Table of distance to the site's neighbours, maximum gap near the Fermi level and change in volume per atom for mercury-doped crystals

Using the unnamed code with r2SCAN, distance to the site's neighbours, maximum gap near the Fermi level and change in volume per atom were computed for 11 mercury-doped crystals, and these values make up the table below.

| crystal | crystal structure | defect | mean distance to neighbours (Å) | max. gap near the Fermi level (eV) | change in volume (%) |
|---|---|---|---|---|---|
| CdTe | P3_121 | Hg-doped, cell of 24 atoms | 2.884 | 0.414 | 0.074 |
| RbAu | CsCl type | Hg-doped, cell of 32 atoms | 3.688 | 0.569 | 0.702 |
| GaAs | wurtzite | Hg-doped, cell of 36 atoms | 2.589 | 0.709 | 1.099 |
| AuPS4 | I-4 | Hg-doped, cell of 24 atoms | 2.565 | 0.974 | 3.004 |
| Al6SbAs5 | P3m1 | Hg-doped, cell of 48 atoms | 2.614 | 1.107 | 0.671 |
| ZnSe | zinc blende | Hg-doped, cell of 54 atoms | 2.626 | 1.710 | 0.997 |
| InBO3 | R-3c | Hg-doped, cell of 40 atoms | 2.009 | 2.326 | 4.372 |
| ZnS | P6_3mc | Hg-doped, cell of 32 atoms | 2.508 | 2.362 | 1.838 |
| ScGaO3 | Cm | Hg-doped, cell of 30 atoms | 2.319 | 2.713 | 2.654 |
| Al3InO6 | R3 | Hg-doped, cell of 40 atoms | 2.239 | 3.126 | 2.795 |
| Li2ZrTeO6 | R3 | Hg-doped, cell of 40 atoms | 2.160 | 3.268 | 4.363 |

As a rule, though not without exceptions, a larger change in volume per atom goes with a smaller distance to the site's neighbours in this table. Compare Hg-doped AuPS4 with Hg-doped ScGaO3. With 3.004 % against 2.654 %, Hg-doped AuPS4 has the larger change in volume per atom, and still its distance to the site's neighbours is larger: 2.565 Å against 2.319 Å.